Here are 10 crystals of the Cu3Au type that contain zinc. Their density and volume per atom were calculated with PBE in VASP 6.6.1. Mean atomic masses are from the formulas, not from the runs.

| crystal | mean atomic mass (u) | density (g/cm³) | volume per atom (Å³) |
|---|---|---|---|
| Ba3Zn | 119.3 | 4.2 | 47.10 |
| Sr3Zn | 82.1 | 3.3 | 41.45 |
| BaZn3 | 83.4 | 5.1 | 27.41 |
| ZnBr3 | 76.3 | 4.9 | 25.73 |
| KZn3 | 58.8 | 3.8 | 25.43 |
| ZnGe3 | 70.8 | 6.3 | 18.71 |
| Zn3As | 67.8 | 6.7 | 16.69 |
| Zn3O | 53.0 | 6.5 | 13.47 |
| Zn3C | 52.0 | 6.8 | 12.74 |
| ZnO3 | 28.3 | 4.8 | 9.77 |

At 47.10 Å³, the volume per atom of Ba3Zn is the largest here. The volume per atom of ZnO3, 9.77 Å³, is the smallest. Crystals with a higher mean atomic mass mostly have a larger volume per atom too. Compare BaZn3 and Sr3Zn: the mean atomic mass of BaZn3 is higher (83.4 u against 82.1 u), while its volume per atom is smaller (27.41 Å³ against 41.45 Å³).